This table covers 14 crystals of the WC type. For each, the Fermi velocity, lattice parameter a and density of states near the Fermi level were computed with PBEsol. VASP was used.

| crystal | mean Fermi velocity (×10⁵ m/s) | a (Å) | DOS within 0.2 eV of the Fermi level (states/eV per atom) |
|---|---|---|---|
| WGe | 4.916 | 3.174 | 0.29 |
| MoGe | 4.140 | 3.170 | 0.38 |
| MoSb | 5.311 | 3.525 | 0.48 |
| MgBi | 10.138 | 3.647 | 0.52 |
| TiZn | 3.611 | 2.703 | 0.62 |
| TiN | 2.758 | 2.872 | 0.68 |
| ZrN | 3.193 | 3.106 | 0.74 |
| HfN | 3.504 | 3.058 | 0.75 |
| NbCu | 5.116 | 2.726 | 0.78 |
| NbNi | 4.056 | 2.763 | 0.83 |
| RhMo | 4.926 | 2.739 | 0.93 |
| NiMo | 4.429 | 2.659 | 0.97 |
| MnFe | 3.491 | 2.443 | 1.16 |
| TiTa | 3.294 | 2.885 | 1.44 |

On the whole, the lattice parameter a is smaller in crystals whose density of states near the Fermi level is higher. The trend is not without exceptions. TiTa is an exception. Its density of states near the Fermi level is higher than that of TiZn (1.44 states/eV per atom against 0.62 states/eV per atom). Yet its lattice parameter a, 2.885 Å, is larger than that of TiZn, 2.703 Å. Of all entries, the lattice parameter a of MgBi is largest (3.647 Å). That of MnFe is smallest (2.443 Å). Consider TiN 2.872 Å, ZrN 3.106 Å, HfN 3.058 Å. One element is replaced by the next one down its group. The lattice parameter a does not change in one direction.